Calculations with rSCAN in VASP gave the band gaps for 8 crystals that contain oxygen, which are tabulated below. Prior to these calculations, the structures were relaxed with PBEsol. The mean atomic mass in the table was obtained directly from the formula and not from the calculations.

<table>
<tr><th>crystal</th><th>structure</th><th>band gap (eV)</th><th>mean atomic mass (u)</th></tr>
<tr><td>GeO2</td><td>P3_221</td><td>3.832</td><td>34.88</td></tr>
<tr><td>ZrGe3O8</td><td>Pm</td><td>3.600</td><td>36.43</td></tr>
<tr><td>SrCaTiSnO6</td><td>Pmmm</td><td>3.281</td><td>39.03</td></tr>
<tr><td>LaYSc2O6</td><td>Fm-3m</td><td>2.980</td><td>41.37</td></tr>
<tr><td>Sr2ZrTiO6</td><td>Pmm2</td><td>2.960</td><td>41.03</td></tr>
<tr><td>CdCO3</td><td>Pnma</td><td>2.888</td><td>34.48</td></tr>
<tr><td>Zn4Se3O</td><td>P-43m</td><td>0.790</td><td>64.30</td></tr>
<tr><td>ScAlGa2O6</td><td>P4/mmm</td><td>0.000</td><td>30.74</td></tr>
</table>

The mean atomic mass and the band gap did not follow each other in any evident way.